Overview of crystals of three elements with calculated mean nearest-neighbour distance and density

This table gives calculated values, not measured ones: the mean nearest-neighbour distance and density of 11 crystals of three elements, obtained with PBE+U in the unnamed plane-wave code. We take the mean atomic mass from the formula, not from the calculations.

```
crystal         structure  mean nearest-neighbour distance (Å)  density (g/cm³)  mean atomic mass (u)
LiCoO2               R-3m                               1.9818              4.9                    24
Si2SnO6              C222                               1.6608              3.0                    30
SnSiO4              F-43m                               1.6709              2.6                    35
WMo2O9              P-3m1                               1.9088              5.2                    43
WMo2S9              P-3m1                               2.3283              3.6                    55
Cu2SeO              P-6m2                               2.3061              6.9                    56
PbTiO3   cubic perovskite                               2.1514              8.0                    61
SnPbO3   cubic perovskite                               2.2324              8.9                    75
WMo2Se9             P-3m1                               2.4541              5.0                    91
GdNiSb       half-Heusler                               2.7793              8.5                   113
ErNiSb       half-Heusler                               2.7351              9.2                   116
```

Si2SnO6 marks the lower end of the mean nearest-neighbour distance values with 1.6608 Å, and GdNiSb the upper end with 2.7793 Å. Ranking the crystals by mean atomic mass and by mean nearest-neighbour distance gives broadly similar orders, with a higher mean atomic mass usually meaning a larger mean nearest-neighbour distance. Counter to this tendency, the mean nearest-neighbour distance of SnSiO4 (1.6709 Å) is smaller than that of LiCoO2 (1.9818 Å), even though the mean atomic mass of SnSiO4 is higher (35 u vs 24 u). With only one element exchanged down its group, the mean nearest-neighbour distance grows step by step: WMo2O9 1.9088 Å, WMo2S9 2.3283 Å, WMo2Se9 2.4541 Å.